Calculated defect formation energy, maximum gap near the Fermi level and maximum atomic spin moment (method PBEsol, code Quantum ESPRESSO 7.5) are tabulated for 8 magnesium vacancies.

| crystal | crystal structure | defect | defect formation energy (eV) | max. gap near the Fermi level (eV) | max. spin moment of an atom (μB) |
|---|---|---|---|---|---|
| MgCO3 | R-3c | Mg vacancy, cell of 39 atoms | 9.183 | 5.03 | 0.10 |
| Mg2Ti3O8 | P6_3mc | Mg vacancy (6-fold site), cell of 25 atoms | 9.531 | 2.46 | 0.19 |
| Mg6ZnO7 | C2/m | Mg vacancy (site 3 of 3), cell of 41 atoms | 7.777 | 3.70 | 0.26 |
| MgZnO2 | Cm | Mg vacancy (site 2 of 3), cell of 35 atoms | 8.411 | 1.91 | 0.26 |
| Mg4Se3S | Pm | Mg vacancy (site 4 of 4), cell of 31 atoms | 5.279 | 2.29 | 0.31 |
| Mg4ZnCdO6 | Cm | Mg vacancy (site 1 of 4), cell of 35 atoms | 8.438 | 1.85 | 0.32 |
| MgS | P6_3mc | Mg vacancy (site 1 of 2), cell of 31 atoms | 3.154 | 2.55 | 0.38 |
| Mg2SiO4 | Imma | Mg vacancy (site 2 of 3), cell of 27 atoms | 8.856 | 4.76 | 0.48 |

The Mg vacancy in MgCO3 has the largest maximum gap near the Fermi level in the table (5.03 eV), and the Mg vacancy in Mg4ZnCdO6 has the smallest maximum gap near the Fermi level (1.85 eV). No systematic dependence of the defect formation energy on the maximum gap near the Fermi level is apparent. The energies refer to neutral defects and to atoms taken from or given to the pure elements.